Fermi velocity, density, density of states near the Fermi level and mean nearest-neighbour distance across crystals that contain carbon

Calculations with r2SCAN+D3(BJ) in the unnamed plane-wave code supplied the Fermi velocity, density, density of states near the Fermi level and mean nearest-neighbour distance shown for the 9 crystals that contain carbon in this table.

\begin{tabular}{lrrrrr}
\hline
crystal & structure & mean Fermi velocity (×10⁵ m/s) & density (g/cm³) & DOS within 0.2 eV of the Fermi level (states/eV per atom) & mean nearest-neighbour distance (Å) \\
\hline
TaC & rock salt & 10.1 & 14.558 & 0.296 & 2.224 \\
TaMoC2 & P4/mmm & 7.1 & 11.737 & 0.443 & 2.199 \\
TaNbC2 & P4/mmm & 9.1 & 11.175 & 0.322 & 2.222 \\
TaNbC2 & R-3m & 7.8 & 11.167 & 0.324 & 2.222 \\
HfTiC & R3m & 3.3 & 9.096 & 0.595 & 2.163 \\
NbC2 & P6/mmm & 8.5 & 7.233 & 0.433 & 2.019 \\
TiNbAsC & P4/mmm & 5.7 & 6.735 & 0.528 & 2.386 \\
TiNbCN & P4/mmm & 7.4 & 6.706 & 0.371 & 2.161 \\
TiNbPC & P4/mmm & 6.3 & 5.833 & 0.476 & 2.337 \\
\hline
\end{tabular}

No crystal here exceeds HfTiC in density of states near the Fermi level, and none falls below TaC, whose value of 0.296 states/eV per atom compares with 0.595 states/eV per atom for HfTiC. There is a broad tendency for the Fermi velocity to move opposite to the density of states near the Fermi level, so that a higher density of states near the Fermi level mostly comes with a lower Fermi velocity.

Not every pair follows it, however. For NbC2 the density of states near the Fermi level is 0.433 states/eV per atom and for TaNbC2 (R-3m) it is 0.324 states/eV per atom, so NbC2 has the higher density of states near the Fermi level, but its Fermi velocity of 8.5 ×10⁵ m/s is higher than the 7.8 ×10⁵ m/s found for TaNbC2 (R-3m). Separating out the 4 crystals that contain tantalum gives a mean density of states near the Fermi level of 0.346 states/eV per atom for that group and 0.481 states/eV per atom for the remainder.